Films with (100) faces that contain arsenic and their calculated ionisation energy, minimum direct gap, electron affinity and surface energy

For 11 films with (100) faces that contain arsenic the table gives ionisation energy, minimum direct gap, electron affinity and surface energy. The numbers were calculated with PBEsol, run in VASP.

| crystal | crystal structure | film | ionisation energy (eV) | minimum direct gap (eV) | electron affinity (eV) | surface energy (J/m²) |
|---|---|---|---|---|---|---|
| Ba2CdAs2(100) | Cmc2_1 | 9.1 Å | 3.5 | 0.5 | 2.933 | 0.789 |
| AlInBAs3(100) | Imm2 | 3.8 Å | 4.5 | 0.6 | 3.932 | 0.549 |
| In5SbAs4(100) | I-4m2 | 4.4 Å | 4.8 | 1.1 | 3.745 | 0.436 |
| Ga3In2As4P(100) | I-4m2 | 8.2 Å | 4.9 | 1.0 | 3.992 | 0.640 |
| AlIn4As5(100) | I-4m2 | 6.4 Å | 4.9 | 0.7 | 4.703 | 0.632 |
| Ga5As4P(100) | Imm2 | 7.9 Å | 5.0 | 1.0 | 4.065 | 0.725 |
| In5As2P3(100) | I-4m2 | 6.3 Å | 5.0 | 1.0 | 4.635 | 0.664 |
| Al3GaInAs5(100) | Imm2 | 4.1 Å | 5.2 | 1.5 | 3.766 | 0.600 |
| Al3In2As5(100) | I-4m2 | 4.1 Å | 5.3 | 1.6 | 3.757 | 0.578 |
| Al2GaAs2P(100) | Imm2 | 7.9 Å | 5.3 | 1.5 | 4.294 | 0.811 |
| AlGa4AsP4(100) | Imm2 | 3.9 Å | 5.5 | 1.7 | 3.796 | 0.687 |

On the whole, the crystals with a larger minimum direct gap are also the ones with a higher ionisation energy. In5SbAs4(100) breaks this: its minimum direct gap is larger than that of Ga5As4P(100), 1.1 eV against 1.0 eV, yet its ionisation energy is lower, 4.8 eV against 5.0 eV.